# Density, mean nearest-neighbour distance and formation energy of crystals that contain sulfur

The table lists the density, mean nearest-neighbour distance and formation energy of 18 crystals that contain sulfur, calculated with PET-OMAD-S in UPET. The mean atomic mass was obtained from the formula and is not an output of the runs. Not all of these crystals are necessarily possible to make, and calculations of this kind cannot decide this. Some exist only on paper.

```json
[
  {"crystal": "La4TeS3", "structure": "Pm-3m", "density (g/cm³)": 6.0, "mean nearest-neighbour distance (Å)": 2.9995, "formation energy (eV/atom)": -1.813, "mean atomic mass (u)": 97.43},
  {"crystal": "LuS", "structure": "wurtzite", "density (g/cm³)": 6.9, "mean nearest-neighbour distance (Å)": 2.5366, "formation energy (eV/atom)": -1.485, "mean atomic mass (u)": 103.52},
  {"crystal": "Mg2SeS", "structure": "I-42d", "density (g/cm³)": 2.7, "mean nearest-neighbour distance (Å)": 2.4810, "formation energy (eV/atom)": -1.313, "mean atomic mass (u)": 39.91},
  {"crystal": "Mg4TeSe2S", "structure": "Cm", "density (g/cm³)": 3.2, "mean nearest-neighbour distance (Å)": 2.5376, "formation energy (eV/atom)": -1.153, "mean atomic mass (u)": 51.85},
  {"crystal": "Mg3PbS4", "structure": "Pm-3m", "density (g/cm³)": 4.2, "mean nearest-neighbour distance (Å)": 2.7126, "formation energy (eV/atom)": -1.123, "mean atomic mass (u)": 51.04},
  {"crystal": "MgSnSeS", "structure": "P4/mmm", "density (g/cm³)": 4.7, "mean nearest-neighbour distance (Å)": 2.7836, "formation energy (eV/atom)": -0.812, "mean atomic mass (u)": 63.51},
  {"crystal": "MgZn3TeSe2S", "structure": "Pm", "density (g/cm³)": 4.7, "mean nearest-neighbour distance (Å)": 2.4413, "formation energy (eV/atom)": -0.705, "mean atomic mass (u)": 67.26},
  {"crystal": "Zn2CdSe2S", "structure": "Cm", "density (g/cm³)": 5.2, "mean nearest-neighbour distance (Å)": 2.4000, "formation energy (eV/atom)": -0.667, "mean atomic mass (u)": 72.20},
  {"crystal": "ZnCd3S4", "structure": "P3m1", "density (g/cm³)": 4.7, "mean nearest-neighbour distance (Å)": 2.4460, "formation energy (eV/atom)": -0.659, "mean atomic mass (u)": 66.36},
  {"crystal": "Zn2Cd3HgS6", "structure": "Cm", "density (g/cm³)": 5.2, "mean nearest-neighbour distance (Å)": 2.4061, "formation energy (eV/atom)": -0.603, "mean atomic mass (u)": 71.75},
  {"crystal": "Cd6TeSe2S3", "structure": "Cm", "density (g/cm³)": 5.4, "mean nearest-neighbour distance (Å)": 2.5665, "formation energy (eV/atom)": -0.552, "mean atomic mass (u)": 88.02},
  {"crystal": "Zn8Te4SeS3", "structure": "I-4m2", "density (g/cm³)": 5.3, "mean nearest-neighbour distance (Å)": 2.4290, "formation energy (eV/atom)": -0.545, "mean atomic mass (u)": 75.54},
  {"crystal": "WS2", "structure": "rutile", "density (g/cm³)": 7.6, "mean nearest-neighbour distance (Å)": 2.3555, "formation energy (eV/atom)": -0.503, "mean atomic mass (u)": 82.65},
  {"crystal": "NaSbS3", "structure": "R3c", "density (g/cm³)": 3.6, "mean nearest-neighbour distance (Å)": 2.5231, "formation energy (eV/atom)": -0.303, "mean atomic mass (u)": 48.19},
  {"crystal": "CdHg3S4", "structure": "Cm", "density (g/cm³)": 6.9, "mean nearest-neighbour distance (Å)": 2.5339, "formation energy (eV/atom)": -0.299, "mean atomic mass (u)": 105.30},
  {"crystal": "Hg2SnPbS4", "structure": "Cmmm", "density (g/cm³)": 8.0, "mean nearest-neighbour distance (Å)": 2.7731, "formation energy (eV/atom)": -0.290, "mean atomic mass (u)": 106.92},
  {"crystal": "Ge6Te2Se3S", "structure": "Pm", "density (g/cm³)": 5.8, "mean nearest-neighbour distance (Å)": 2.6755, "formation energy (eV/atom)": -0.189, "mean atomic mass (u)": 80.00},
  {"crystal": "Sb2PS2", "structure": "C2/m", "density (g/cm³)": 5.0, "mean nearest-neighbour distance (Å)": 2.4339, "formation energy (eV/atom)": -0.180, "mean atomic mass (u)": 67.72}
]
```

The density ranges from 2.7 g/cm³ for Mg2SeS to 8.0 g/cm³ for Hg2SnPbS4. The density and the mean atomic mass tend to rise together: a higher density usually comes with a higher mean atomic mass. WS2 and La4TeS3 go against this tendency. WS2 has the higher density (7.6 g/cm³ against 6.0 g/cm³), yet its mean atomic mass is lower: 82.65 u against 97.43 u. Density is mean atomic mass over volume per atom. The atoms of La4TeS3 are heavier than those of WS2, but the volume per atom of 26.99 Å³ against 18.03 Å³ is larger by more, so La4TeS3 is less dense. For the 5 entries that contain magnesium, the mean density comes to 3.9 g/cm³. The other entries average 5.8 g/cm³.